CP2K 2026.2 was used with rev-vdW-DF2 to calculate the density and lattice parameter a of the 8 crystals of the ReO3 type tabulated below. The mean atomic mass is not a calculated result. It follows directly from the chemical formula.

| crystal | density (g/cm³) | a (Å) | mean atomic mass (u) |
|---|---|---|---|
| Au3N | 12.67 | 4.30 | 151.23 |
| ReO3 | 7.35 | 3.75 | 58.55 |
| WO3 | 7.01 | 3.80 | 57.96 |
| Cu3N | 6.00 | 3.84 | 51.16 |
| WSe3 | 5.78 | 4.94 | 105.19 |
| WS3 | 4.58 | 4.67 | 70.00 |
| Cu3As | 4.48 | 4.62 | 66.39 |
| Na3N | 1.29 | 4.75 | 20.74 |

Across the set, lattice parameter a ranges from 3.75 Å for ReO3 to 4.94 Å for WSe3. As a rule, though not without exception, a larger lattice parameter a is accompanied by a lower density in this set. The trend does not hold for Au3N and WO3. Although Au3N has the larger lattice parameter a of the two (4.30 Å versus 3.80 Å), its density of 12.67 g/cm³ is higher than that of WO3 (7.01 g/cm³). The series WO3 3.80 Å, WS3 4.67 Å, WSe3 4.94 Å replaces one element by the next member of its group each time, and the lattice parameter a increases throughout.